For 14 crystals that contain molybdenum, the volume per atom and maximum atomic spin moment were calculated with PBE using VASP, and the results are collected in the table below. The mean atomic mass requires no calculation. It is obtained from the formula of each crystal.

| crystal | structure | mean atomic mass (u) | volume per atom (Å³) | max. spin moment of an atom (μB) |
|---|---|---|---|---|
| Ni6Mo2P3 | Pmmn | 57.9 | 11.73 | 0.0 |
| NiMoB | Pnma | 55.2 | 10.34 | 0.0 |
| Ni3Mo3C | Fd-3m | 68.0 | 12.02 | 0.0 |
| Co2MoB3 | Pmc2_1 | 41.0 | 9.37 | 0.6 |
| MnMoB8 | P2/m | 23.7 | 7.93 | 0.7 |
| Mn3Mo3C | Fd-3m | 66.4 | 12.20 | 0.7 |
| AlCo6Mo | P4/mmm | 59.6 | 11.27 | 0.7 |
| CoIrMo6 | Pm-3 | 103.4 | 15.11 | 1.2 |
| V2WMoO8 | P1 | 42.5 | 10.27 | 1.6 |
| Co21Mo2C6 | Fm-3m | 51.8 | 9.54 | 1.6 |
| CrMoSn4 | P6_222 | 103.8 | 20.59 | 1.8 |
| FeMoB | Fmmm | 54.2 | 10.85 | 1.9 |
| VMn3Mo2C4 | Amm2 | 45.6 | 9.32 | 2.0 |
| MnMoN | P2/c | 55.0 | 11.03 | 2.2 |

The volume per atom ranges from 7.93 Å³ for MnMoB8 to 20.59 Å³ for CrMoSn4. A tendency can be observed for the volume per atom to be larger in crystals whose mean atomic mass is higher, though not without exceptions.

The tendency does not hold for NiMoB and FeMoB. The mean atomic mass is 55.2 u for NiMoB and 54.2 u for FeMoB, but the volume per atom of NiMoB, 10.34 Å³, is smaller than the 10.85 Å³ of FeMoB. Although the mean atomic mass of CoIrMo6 (103.4 u) is close to that of CrMoSn4 (103.8 u), the two differ markedly in volume per atom, with 15.11 Å³ and 20.59 Å³.